The table below lists the change in volume per atom, substitution energy and density of states near the Fermi level of 9 point defects in crystals that contain nitrogen, which I calculated with PBEsol in VASP 6.6.1.

```
crystal   crystal structure                      defect  change in volume (%)  substitution energy (eV)  DOS within 0.4 eV of the Fermi level (states/eV per atom)
WMo3N4                P-3m1  Ti-doped, cell of 32 atoms                 -0.42                     -3.20                                                      0.398
Na2BrN                P-6m2   O-doped, cell of 32 atoms                 -1.09                     -1.76                                                      0.323
TaMoN2                P-6m2  Ti-doped, cell of 36 atoms                 -0.73                     -1.60                                                      0.399
W4MoN5                P-6m2   B-doped, cell of 40 atoms                  0.43                     -1.10                                                      0.493
TaNbN2                 Pmm2   O-doped, cell of 24 atoms                  0.17                     -0.54                                                      0.105
Hf2NbCN2               P3m1  Zr-doped, cell of 24 atoms                  0.31                      0.08                                                      0.293
ZrN               NiAs type  Ti-doped, cell of 36 atoms                 -1.05                      0.56                                                      0.274
Hf3TiN4                Pmmm  Nb-doped, cell of 32 atoms                 -0.46                      1.35                                                      0.328
TaNb2N3                Amm2   W-doped, cell of 30 atoms                 -0.46                      1.54                                                      0.092
```

I see no clear relation between change in volume per atom and density of states near the Fermi level in this table. Of all entries, B-doped W4MoN5 comes out with the largest change in volume per atom (0.43 %). The smallest change in volume per atom is that of O-doped Na2BrN, at -1.09 %. Defect energies are for neutral defects, with atoms exchanged with the pure elements.